In this example, SIESTA and PBE were used to calculate the ionisation energy and minimum direct gap for 14 films with (001) faces, and the results are collected in the table below. These calculations start from structures that had already been relaxed with PBEsol.

| crystal | crystal structure | film | ionisation energy (eV) | minimum direct gap (eV) |
|---|---|---|---|---|
| ZrGeO4(001) | I4_1/a | 7.9 Å | 7.31 | 3.774 |
| ScTaO4(001) | C2/m | 13.0 Å | 6.57 | 3.719 |
| YNbO4(001) | P2/c | 7.9 Å | 6.93 | 3.636 |
| Al2O3(001) | C2/m | 16.4 Å | 6.62 | 2.897 |
| KAgSiO3(001) | C2/c | 7.5 Å | 5.04 | 2.482 |
| KNa2SbS4(001) | I-42m | 7.8 Å | 5.98 | 2.444 |
| Na4SnS4(001) | P-42_1c | 13.9 Å | 5.64 | 2.171 |
| Li3Cu2Br5(001) | – | 14 Å, Cu at the surface | 4.79 | 2.119 |
| Al2Ga2GeO8(001) | C2/m | 7.6 Å | 6.64 | 1.288 |
| SiSn(001) | Pmma | 6.0 Å, H-capped | 4.93 | 1.104 |
| Na3AlP2(001) | Ibam | 6.7 Å | 3.67 | 1.041 |
| YScInN3(001) | – | 10 Å, Y at the surface | 2.46 | 0.634 |
| SrCaSi(001) | Pnma | 9.0 Å | 1.56 | 0.606 |
| BaZrS3(001) | Pnma | 3.5 Å | 4.46 | 0.595 |

A quick scan shows that the minimum direct gap ranges from 0.595 eV for BaZrS3(001) up to 3.774 eV for ZrGeO4(001). One trend stands out: when the minimum direct gap is larger, the ionisation energy is in most cases higher too. Exceptions do occur, such as KAgSiO3(001) compared with Al2Ga2GeO8(001). With 2.482 eV against 1.288 eV, KAgSiO3(001) has the larger minimum direct gap, but its ionisation energy (5.04 eV) is lower than that of Al2Ga2GeO8(001) (6.64 eV). Even with almost the same minimum direct gap, 0.606 eV for SrCaSi(001) and 0.595 eV for BaZrS3(001), these two crystals differ clearly in ionisation energy, at 1.56 eV and 4.46 eV. On average, the minimum direct gap is 2.966 eV for the 6 crystals that contain oxygen and 1.339 eV for the remaining ones.